The table below lists the volume per atom, elastic constant C11 and bulk modulus of 6 crystals of space group F-43m, all calculated with SevenNet-0 in SevenNet.

| crystal | volume per atom (Å³) | C11 (GPa) | bulk modulus (GPa) |
|---|---|---|---|
| TaNbV4 | 15.140 | 265.32 | 208.0 |
| TiNbCo4 | 12.525 | 254.03 | 195.7 |
| ZnGa4CdO8 | 11.393 | 204.62 | 164.2 |
| ScTiCo4 | 12.807 | 200.09 | 162.3 |
| ScHfCo4 | 13.447 | 193.63 | 153.4 |
| V4AlSe8 | 20.907 | 85.18 | 54.4 |

Of the crystals in the table, TaNbV4 had the highest elastic constant C11 (265.32 GPa) and V4AlSe8 the lowest elastic constant C11 (85.18 GPa). Every crystal held the same rank in bulk modulus as in elastic constant C11.